The table covers 11 crystals of space group R-3m. Each row gives the density of states near the Fermi level and formation energy as calculated with r2SCAN in GPAW 26.7.0.

```
crystal    DOS within 0.2 eV of the Fermi level (states/eV per atom)  formation energy (eV/atom)
Bi2Se3                                                           0.2                      0.0933
NaSn2As2                                                         0.3                     -0.3187
MoB2                                                             0.3                     -0.4481
ZrTiS4                                                           0.4                     -1.3086
Rh3Ge2Se2                                                        0.4                     -0.2454
SnPb                                                             0.5                      0.1547
MnB2                                                             0.5                     -0.1722
InFe6Si                                                          0.6                      0.0029
IrPb                                                             0.6                      0.5560
CuIr                                                             1.1                      0.0960
TiMo                                                             1.2                      0.1977
```

There is a tendency for the formation energy to be higher where the density of states near the Fermi level is higher. Compare ZrTiS4 with Bi2Se3: at 0.4 states/eV per atom against 0.2 states/eV per atom, the density of states near the Fermi level of ZrTiS4 is higher, while its formation energy of -1.3086 eV/atom is lower than the 0.0933 eV/atom of Bi2Se3. The formation energy ranges from -1.3086 eV/atom for ZrTiS4 up to 0.5560 eV/atom for IrPb.